What follows is a table of elastic constant C44, transverse speed of sound and Poisson's ratio for 7 crystals of space group R3m, computed with UPET at the PET-OMat-S level.

\begin{tabular}{lrrr}
\hline
crystal & C44 (GPa) & transverse speed of sound (km/s) & Poisson's ratio \\
\hline
ScAlGa2N4 & 112.4 & 4.79 & 0.25 \\
AlHgSbS & 20.6 & 1.98 & 0.29 \\
V2NiMoSi2 & 27.2 & 2.36 & 0.40 \\
Hf2TiNb2N5 & 173.2 & 3.48 & 0.30 \\
YZnFeO4 & 61.5 & 3.35 & 0.33 \\
GaAuTe2 & 11.6 & 1.32 & 0.37 \\
VInGeC & 12.2 & 1.30 & 0.44 \\
\hline
\end{tabular}

In general, the transverse speed of sound runs against the Poisson's ratio: where the Poisson's ratio is higher, the transverse speed of sound is usually lower. One departure from this trend is YZnFeO4: its Poisson's ratio of 0.33 is higher than that of AlHgSbS (0.29), yet its transverse speed of sound, 3.35 km/s, is higher than the 1.98 km/s of AlHgSbS.